## Formation energy and density of states near the Fermi level of crystals of four elements

The values in this table are calculated formation energy and density of states near the Fermi level for 16 crystals of four elements, obtained with PBEsol as implemented in Quantum ESPRESSO. Mean atomic masses come from the formulas, not from the calculations.

| crystal | formation energy (eV/atom) | mean atomic mass (u) | DOS within 0.2 eV of the Fermi level (states/eV per atom) |
|---|---|---|---|
| SrCaCo4As4 (C2/m) | -0.597 | 66.3 | 0.6 |
| TiPtSiP (P4/nmm) | -0.590 | 75.5 | 0.5 |
| TiCo3Rh3Mo (P-4m2) | -0.272 | 78.7 | 0.8 |
| Ti2NbVN4 (C2/m) | -1.584 | 37.0 | 0.5 |
| ZrNiSiGe (Pmn2_1) | -0.591 | 62.7 | 0.3 |
| HfTi3CN (Amm2) | -1.066 | 58.0 | 0.6 |
| Cr2AlCuTe6 (R3) | -0.135 | 96.0 | 0.5 |
| AlIn3BiAs3 (R3m) | -0.105 | 100.6 | 0.1 |
| Sr2GaPN4 (P4mm) | -0.615 | 41.5 | 0.3 |
| Zr4Sn2CN (P-3m1) | -1.098 | 78.5 | 0.4 |
| Zn3CdTe3Se (P4/mmm) | -0.193 | 96.3 | 0.5 |
| Co2NiPdSn4 (P-3m1) | -0.233 | 94.7 | 0.6 |
| Ba2CdHgO4 (P4/mmm) | -1.664 | 81.5 | 0.1 |
| HfTi3NbN5 (I4mm) | -1.802 | 48.5 | 0.4 |
| CoAgPdSn (Pm) | -0.037 | 98.0 | 0.9 |
| V4AsC2Cl (P-6m2) | -0.609 | 42.3 | 0.8 |

The formation energy is highest for CoAgPdSn (-0.037 eV/atom) and lowest for HfTi3NbN5 (-1.802 eV/atom). Crystals with a higher formation energy mostly have a higher mean atomic mass as well. ZrNiSiGe departs from this pattern relative to Ba2CdHgO4. Its formation energy is higher, -0.591 eV/atom against -1.664 eV/atom, while its mean atomic mass is lower, 62.7 u against 81.5 u. Averaged over the 5 crystals that contain nitrogen, the formation energy is -1.233 eV/atom. For the rest it is -0.457 eV/atom.